The 6 sheets that contain oxygen in this table are compared by electron affinity, ionisation energy, band gap and in-plane Young's modulus. The calculations used r2SCAN and were run in the unnamed plane-wave code.

| crystal | electron affinity (eV) | ionisation energy (eV) | band gap (eV) | in-plane Young's modulus (N/m) |
|---|---|---|---|---|
| AlClO | 1.383 | 8.2 | 6.85 | 169 |
| CrClO | 4.829 | 6.5 | 1.64 | 145 |
| WO2 | 5.043 | 6.6 | 1.51 | 251 |
| Bi2Se2O | 4.146 | 5.3 | 1.14 | 169 |
| La2Se2O | 4.261 | 4.9 | 0.60 | 164 |
| Y2Se2O | 4.422 | 4.8 | 0.39 | 206 |

In most of the table, where the band gap is larger, the ionisation energy is higher as well. The tendency does not hold for CrClO and WO2. The band gap of CrClO, 1.64 eV, is larger than that of WO2, 1.51 eV, but its ionisation energy, 6.5 eV, is lower than the 6.6 eV of WO2.